Electron affinity, surface energy and ionisation energy for a set of films with (11-20) faces

This table records the electron affinity, surface energy and ionisation energy calculated for 11 films with (11-20) faces. GPAW was used with PBEsol throughout.

```
crystal          crystal structure    film  electron affinity (eV)  surface energy (J/m²)  ionisation energy (eV)
TiSi3C4(11-20)                P3m1   6.3 Å                    4.03                  2.433                    5.02
ScInN2(11-20)                 R-3m   6.5 Å                    3.98                  2.112                    4.37
MgCd2AsP(11-20)               P3m1   8.4 Å                    4.39                  0.694                    4.51
BaLiBi(11-20)                P-6m2  12.1 Å                    2.92                  0.658                    2.99
In3As2P(11-20)                P3m1   4.2 Å                    3.63                  0.488                    5.20
InAlSb2(11-20)                P3m1  11.2 Å                    3.98                  0.456                    4.83
CdS(11-20)                wurtzite  12.4 Å                    4.46                  0.399                    6.07
CdHgSeS(11-20)                 R3m   6.4 Å                    4.45                  0.324                    5.58
CdSiAs2(11-20)                 R3m   4.1 Å                    4.35                  0.302                    5.44
K4ZnAs2(11-20)                R-3m  11.4 Å                    2.30                  0.301                    2.84
K2PtC2(11-20)                P-3m1   5.1 Å                    0.58                  0.296                    1.42
```

Crystals with a higher ionisation energy mostly had a larger electron affinity as well. In3As2P(11-20) and MgCd2AsP(11-20) went against this. With an ionisation energy of 5.20 eV, In3As2P(11-20) exceeded MgCd2AsP(11-20), at 4.51 eV, yet the electron affinity of In3As2P(11-20) was 3.63 eV and thus smaller than the 4.39 eV of MgCd2AsP(11-20).